Results for point defects in crystals that contain manganese: maximum atomic spin moment and density of states near the Fermi level

Using r2SCAN in the unnamed code, we calculate the maximum atomic spin moment and density of states near the Fermi level for each of 11 point defects in crystals that contain manganese. The table shows the values.

```
crystal     crystal structure                                    defect  max. spin moment of an atom (μB)  DOS within 0.4 eV of the Fermi level (states/eV per atom)
MnGaGe                 P4/nmm                Si-doped, cell of 24 atoms                             3.339                                                      0.455
ScMnAsO                P4/nmm         Sc interstitial, cell of 33 atoms                             3.557                                                      0.458
Mn2Fe3Ni7                Fmmm                                  7.14% Ag                             3.613                                                      0.629
Mn2P                    P-62m                                   16.7% B                             3.156                                                      0.512
MnPt7                   Fm-3m              Mn vacancy, cell of 31 atoms                             4.316                                                      1.039
MnAlGe                 P4/nmm                Sn-doped, cell of 24 atoms                             2.765                                                      0.370
MnGa4                   Im-3m                Cu-doped, cell of 30 atoms                             1.877                                                      0.246
MnFeNi3Pd3               Pmmm                                  16.7% Li                             3.979                                                      0.479
Mn3Al10              P6_3/mmc  far pair of Ga dopants, cell of 26 atoms                             2.165                                                      0.394
MnPd                CsCl type                Li-doped, cell of 32 atoms                             4.295                                                      0.483
MnGaCo2               Heusler                Ge-doped, cell of 32 atoms                             3.089                                                      0.711
```

The density of states near the Fermi level tends to rise with the maximum atomic spin moment: where the maximum atomic spin moment is larger, the density of states near the Fermi level is mostly higher too. The tendency does not hold for MnFeNi3Pd3 with 16.7% Li and Ge-doped MnGaCo2. Although MnFeNi3Pd3 with 16.7% Li has the larger maximum atomic spin moment of the two, 3.979 μB against 3.089 μB, its density of states near the Fermi level of 0.479 states/eV per atom is lower than the 0.711 states/eV per atom of Ge-doped MnGaCo2. Among the crystals that contain gallium, 3 in all, the mean maximum atomic spin moment is 2.768 μB. For the rest it is 3.481 μB. Of all entries, the Mn vacancy in MnPt7 shows the largest maximum atomic spin moment (4.316 μB) and Cu-doped MnGa4 the smallest maximum atomic spin moment (1.877 μB). The Mn vacancy in MnPt7 and Li-doped MnPd have nearly the same maximum atomic spin moment (4.316 μB and 4.295 μB), but clearly different values of density of states near the Fermi level: 1.039 states/eV per atom and 0.483 states/eV per atom.